# Formation energy, volume per atom and density of crystals of space group R-3m that contain tin

Table 1 gives calculated values of formation energy, volume per atom and density for 8 crystals of space group R-3m that contain tin. The calculations used PET-MAD-S 1.6 and were run in UPET. The mean atomic mass requires no calculation beyond the formula of each crystal.

| crystal | formation energy (eV/atom) | volume per atom (Å³) | mean atomic mass (u) | density (g/cm³) |
|---|---|---|---|---|
| GeSn4Te5 | −0.223 | 31.327 | 119 | 6.28 |
| Sn2TeSe | −0.343 | 29.921 | 111 | 6.16 |
| SrSn2As2 | −0.618 | 28.169 | 95 | 5.60 |
| Sn4As3 | −0.050 | 25.585 | 100 | 6.49 |
| MoSn3S8 | −0.526 | 23.616 | 59 | 4.15 |
| HfSn | −0.154 | 22.051 | 149 | 11.19 |
| AgSn | 0.130 | 21.849 | 113 | 8.61 |
| ZrHf2SnH8 | −0.248 | 10.086 | 48 | 7.89 |

- The formation energy ranges from −0.618 eV/atom for SrSn2As2 to 0.130 eV/atom for AgSn.
- Crystals with a higher formation energy tend to have a higher density.
- A counterexample is found in GeSn4Te5 and ZrHf2SnH8. With −0.223 eV/atom against −0.248 eV/atom, GeSn4Te5 has the higher formation energy. With 6.28 g/cm³ against 7.89 g/cm³, its density is still lower than that of ZrHf2SnH8.